**Computed defect formation energy and density of states near the Fermi level of molybdenum vacancies**

The following defect formation energy and density of states near the Fermi level of 7 molybdenum vacancies were calculated with SIESTA at the PBEsol level.

```json
[
  {"crystal": "MoN", "crystal structure": "WC type", "defect": "Mo vacancy, cell of 35 atoms", "defect formation energy (eV)": -2.1, "DOS within 0.4 eV of the Fermi level (states/eV per atom)": 0.44},
  {"crystal": "HfMoN2", "crystal structure": "P-6m2", "defect": "Mo vacancy, cell of 31 atoms", "defect formation energy (eV)": 0.3, "DOS within 0.4 eV of the Fermi level (states/eV per atom)": 0.44},
  {"crystal": "NbMo3N4", "crystal structure": "P-6m2", "defect": "Mo vacancy (site 2 of 2), cell of 31 atoms", "defect formation energy (eV)": 1.2, "DOS within 0.4 eV of the Fermi level (states/eV per atom)": 0.36},
  {"crystal": "MoP", "crystal structure": "WC type", "defect": "Mo vacancy, cell of 35 atoms", "defect formation energy (eV)": 2.4, "DOS within 0.4 eV of the Fermi level (states/eV per atom)": 0.40},
  {"crystal": "TiMoN2", "crystal structure": "P3m1", "defect": "Mo vacancy (site 1 of 2), cell of 31 atoms", "defect formation energy (eV)": 2.5, "DOS within 0.4 eV of the Fermi level (states/eV per atom)": 0.46},
  {"crystal": "ZrMo2", "crystal structure": "I4_1/amd", "defect": "Mo vacancy, −0.8% biaxial strain in the (001) plane, cell of 23 atoms", "defect formation energy (eV)": 3.3, "DOS within 0.4 eV of the Fermi level (states/eV per atom)": 0.84},
  {"crystal": "TiMoCN", "crystal structure": "P3m1", "defect": "Mo vacancy (next to 3 C and 3 N), cell of 31 atoms", "defect formation energy (eV)": 5.4, "DOS within 0.4 eV of the Fermi level (states/eV per atom)": 0.49}
]
```

The defect formation energy ranges from −2.1 eV for the Mo vacancy in MoN to 5.4 eV for the Mo vacancy in TiMoCN. In general, the density of states near the Fermi level is higher where the defect formation energy is higher. Compare the Mo vacancy in NbMo3N4 with the Mo vacancy in MoN: the defect formation energy is 1.2 eV against −2.1 eV, while the density of states near the Fermi level is 0.36 states/eV per atom against 0.44 states/eV per atom, so the density of states near the Fermi level of the Mo vacancy in NbMo3N4 is lower despite its higher defect formation energy. Each defect is neutral, and atoms that are added or removed are exchanged with the pure elements.